Listed below are 19 point defects in crystals that contain boron with their outward shift of the neighbours and density of states near the Fermi level, all calculated with PBE using the unnamed plane-wave code.

| crystal | crystal structure | defect | mean outward shift of neighbours (Å) | DOS within 0.4 eV of the Fermi level (states/eV per atom) |
|---|---|---|---|---|
| Fe3CoB2 | Fmm2 | Co-on-Fe antisite (next to 4 B, 4 Co and 7 Fe), cell of 36 atoms | 0.00 | 0.797 |
| FeB | Pnma | Fe vacancy, cell of 31 atoms | -0.04 | 0.729 |
| Ni2B | I4/mcm | Ni vacancy, cell of 23 atoms | -0.03 | 0.644 |
| Fe2WB3 | Amm2 | B vacancy (site 2 of 4), cell of 35 atoms | -0.03 | 0.616 |
| ScNbB2 | Pmn2_1 | B vacancy (site 2 of 2), cell of 31 atoms | 0.23 | 0.587 |
| TiFeB2 | Pmn2_1 | Fe-on-Ti antisite, cell of 32 atoms | -0.04 | 0.570 |
| Re7B3 | P6_3mc | Re vacancy (site 3 of 3), cell of 39 atoms | -0.23 | 0.538 |
| W2B | I4/mcm | W vacancy, −2% biaxial strain in the (001) plane, cell of 23 atoms | -0.04 | 0.472 |
| TiCrMo2B4 | Amm2 | Mo vacancy, cell of 23 atoms | -0.02 | 0.468 |
| FeNiB2 | Pmn2_1 | Fe vacancy, cell of 31 atoms | -0.03 | 0.437 |
| LaLuRh6B4 | P6/mmm | Lu-on-Rh antisite, cell of 36 atoms | 0.26 | 0.392 |
| TiW2B6 | R-3m | W vacancy, cell of 35 atoms | -0.06 | 0.351 |
| ScBAs2 | Cm | As vacancy (site 3 of 6), cell of 35 atoms | 0.64 | 0.344 |
| Mg6Zn2BN | P4/mmm | B-on-Zn antisite, cell of 40 atoms | -0.15 | 0.337 |
| Ta2VB6 | R-3m | V vacancy, cell of 35 atoms | -0.03 | 0.336 |
| WB | I4_1/amd | W vacancy, cell of 31 atoms | -0.07 | 0.334 |
| Al2RuB6 | R-3m | B-on-Al antisite, cell of 36 atoms | -0.05 | 0.217 |
| LaB5C | P4mm | La vacancy, cell of 55 atoms | -0.02 | 0.197 |
| Ga4B2SbP5 | P3m1 | P-on-B antisite (site 2 of 2), cell of 36 atoms | 0.03 | 0.134 |

Within this table, the density of states near the Fermi level cannot be read from the outward shift of the neighbours. Of all entries, the As vacancy in ScBAs2 has the largest outward shift of the neighbours (0.64 Å) and the Re vacancy in Re7B3 the smallest outward shift of the neighbours (-0.23 Å).